For 6 films with (10-10) faces, the density of states near the Fermi level and work function were calculated with RPBE, using VASP 6.6.1. The table collects the results. Before these calculations, all structures were relaxed with a different method, PBEsol.

```
crystal,crystal structure,film,DOS within 0.2 eV of the Fermi level (states/eV per atom),work function (eV)
Pd(10-10),P6_3/mmc,7.1 Å,2.338,5.03
NiCu(10-10),R-3m,4.3 Å,1.103,4.58
RuRe(10-10),R-3m,6.3 Å,1.010,4.42
Zr(10-10),hcp,8.3 Å,1.678,4.27
AlCu2Sn(10-10),–,"7 Å, Al at the surface",0.435,4.07
ZnAu(10-10),NiAs type,13.6 Å,0.287,3.79
```

In general, the work function is larger where the density of states near the Fermi level is higher, though not in every case. The tendency does not hold for Zr(10-10) and NiCu(10-10). The density of states near the Fermi level of Zr(10-10) is higher (1.678 states/eV per atom against 1.103 states/eV per atom), but its work function is smaller (4.27 eV against 4.58 eV).